Maximum atomic spin moment, work function, mean nearest-neighbour distance and density of states near the Fermi level for a set of films with (001) faces that contain boron

Below are the maximum atomic spin moment, work function, mean nearest-neighbour distance and density of states near the Fermi level of 7 films with (001) faces that contain boron. The values come from PBEsol calculations done in VASP, not from measurement.

```
crystal       crystal structure                    film  max. spin moment of an atom (μB)  work function (eV)  mean nearest-neighbour distance (Å)  DOS within 0.2 eV of the Fermi level (states/eV per atom)
Fe2MoB4(001)               Immm                   6.3 Å                               1.6                 4.7                                 1.94                                                      0.576
MnFe3B4(001)                  –  8 Å, Mn at the surface                               2.6                 4.7                                 1.92                                                      0.655
Fe5B3P2(001)                  –   7 Å, P at the surface                               1.4                 5.0                                 2.01                                                      0.637
Fe3CoB4(001)                  –  8 Å, Co at the surface                               1.7                 5.1                                 1.90                                                      0.710
Fe3NiB4(001)                  –  8 Å, Ni at the surface                               1.7                 5.1                                 1.90                                                      0.692
GdB12(001)                Fm-3m                  11.2 Å                               6.8                 5.3                                 1.76                                                      0.189
FeB4(001)                  Pnnm                   9.0 Å                               0.8                 5.4                                 1.74                                                      0.259
```

Of all entries, GdB12(001) has the largest maximum atomic spin moment (6.8 μB), while FeB4(001) has the smallest (0.8 μB). Sorting by the mean nearest-neighbour distance does not put the maximum atomic spin moment in any recognisable order here.